For 14 crystals of space group P3m1 I computed the shear modulus and elastic constant C11 with MACE-MPA-0 in MACE, and the results are collected in the table below.

```
crystal    shear modulus (GPa)  C11 (GPa)
Al3Sb2As                    26       95.6
Al3Pt4Ir                    61      253.5
CaZnCdS3                     7       62.4
Ta3Nb5N8                   173      665.1
MgZn4CoO6                   41      189.5
Mg4TeS3                     15       67.4
CoCuAu                      47      232.3
Co11Pd3                     88      326.6
CrCoAsP                     55      142.6
Co7SiGe                     59      363.3
MgCd2SeS2                   15       75.4
CoNiCu                      80      303.8
FeCoNi                      66      278.2
TaVC                       103      412.3
```

As a rough rule in this table, the shear modulus is higher for crystals whose elastic constant C11 is higher, although not every pair follows it. One pair that goes against the trend is Co7SiGe and CoNiCu. The elastic constant C11 is 363.3 GPa for Co7SiGe and 303.8 GPa for CoNiCu, while the shear modulus is 59 GPa and 80 GPa, so the shear modulus of Co7SiGe is lower despite its higher elastic constant C11. The elastic constant C11 is highest for Ta3Nb5N8, at 665.1 GPa, and lowest for CaZnCdS3, at 62.4 GPa.